**Mean nearest-neighbour distance, density and band gap across crystals that contain zinc**

For 9 crystals that contain zinc we calculated the mean nearest-neighbour distance, density and band gap with PBEsol in VASP, and the table collects those values. Unlike the other values, the mean atomic mass doesn't come from a calculation. The formula fixes it.

| crystal | structure | mean nearest-neighbour distance (Å) | density (g/cm³) | mean atomic mass (u) | band gap (eV) |
|---|---|---|---|---|---|
| CaZn3SeS3 | P3m1 | 2.3695 | 3.804 | 51.42 | 1.66 |
| KZnInH6 | P-6m2 | 1.8037 | 2.808 | 25.04 | 1.15 |
| Zn4SnO5 | Imm2 | 2.0076 | 5.891 | 46.02 | 0.00 |
| ZnBi | Pbca | 2.6860 | 8.670 | 137.18 | 0.00 |
| Ca3ZnO4 | Pmm2 | 2.1581 | 3.473 | 31.20 | 1.81 |
| CaZn2BiSb | Pmmm | 2.7040 | 5.923 | 100.32 | 0.00 |
| Zn3MoN4 | P2_1 | 1.8771 | 5.897 | 43.51 | 0.39 |
| ZnCdSnO3 | P3m1 | 2.1041 | 6.294 | 57.42 | 0.00 |
| ZnAl2GeN4 | Pm | 1.8701 | 4.709 | 31.00 | 1.52 |

A crystal with a higher density here usually has a smaller band gap, though it isn't a strict rule. If you compare CaZn3SeS3 with KZnInH6, it goes against the trend. CaZn3SeS3 has the higher density (3.804 g/cm³ against 2.808 g/cm³), and still its band gap (1.66 eV) is larger than that of KZnInH6 (1.15 eV). It is worth keeping in mind that some of these crystals exist only on paper. The calculations say nothing about whether each one can actually be made.